**Calculated formation energy and lattice parameter a of crystals with the Heusler structure**

Using MACE-MPA-0 calculations run in MACE 0.3.16, the formation energy and lattice parameter a were determined for 13 crystals with the Heusler structure. The results are shown below. Unlike the other columns, the mean atomic mass does not come from the calculations. It is fixed by the formula of each crystal.

```
crystal  formation energy (eV/atom)  mean atomic mass (u)  a (Å)
MnAlNi2                     -0.4253                    50   5.80
ScGa2Au                     -0.3943                    95   6.62
AuPd2Sn                     -0.3844                   132   6.53
Ga2RhRu                     -0.5395                    86   6.06
TaAlOs2                     -0.5653                   147   6.21
AlNiCu2                     -0.2259                    53   5.78
NbWMo2                      -0.1034                   117   6.40
NiRh2Sn                     -0.2719                    96   6.18
Al2NiW                      -0.0303                    74   6.00
TiCo2Sn                     -0.3646                    71   6.06
AlNi2Mo                     -0.1746                    60   5.91
Be2CoNi                     -0.3838                    34   5.20
FeNi2Ir                      0.1239                    91   5.84
```

The mean atomic mass and the lattice parameter a broadly rise together. Where the mean atomic mass is higher, the lattice parameter a is usually larger too. A counterexample is provided by TaAlOs2, whose mean atomic mass of 147 u is higher than the 95 u of ScGa2Au, while its lattice parameter a of 6.21 Å is smaller than that of ScGa2Au, which is 6.62 Å. The 7 crystals that contain nickel have a mean lattice parameter a of 5.82 Å, while the mean for the remaining crystals is 6.31 Å.